Table of transverse speed of sound, elastic constant C11 and elastic constant C12, elemental crystals

Below are transverse speed of sound, elastic constant C11 and elastic constant C12 of 11 elemental crystals. The values come from RPBE calculations run in GPAW 26.7.0.

| crystal | structure | transverse speed of sound (km/s) | C11 (GPa) | C12 (GPa) |
|---|---|---|---|---|
| Ir | fcc | 3.14 | 563.4 | 219.2 |
| W | bcc | 2.79 | 496.7 | 193.9 |
| Ru | fcc | 3.89 | 451.4 | 207.1 |
| Pt | fcc | 1.58 | 280.7 | 201.8 |
| Ni | fcc | 3.22 | 256.8 | 145.4 |
| V | bcc | 2.54 | 248.3 | 133.0 |
| Cu | fcc | 2.32 | 152.7 | 105.8 |
| Si | diamond | 5.26 | 148.9 | 52.8 |
| Ti | fcc | 2.89 | 128.5 | 91.2 |
| Al | fcc | 3.43 | 111.7 | 58.8 |
| Ag | fcc | 1.56 | 91.3 | 65.9 |

Of all entries, Si shows the highest transverse speed of sound (5.26 km/s) and Ag the lowest (1.56 km/s). Within these crystals, elastic constant C11 says little about transverse speed of sound.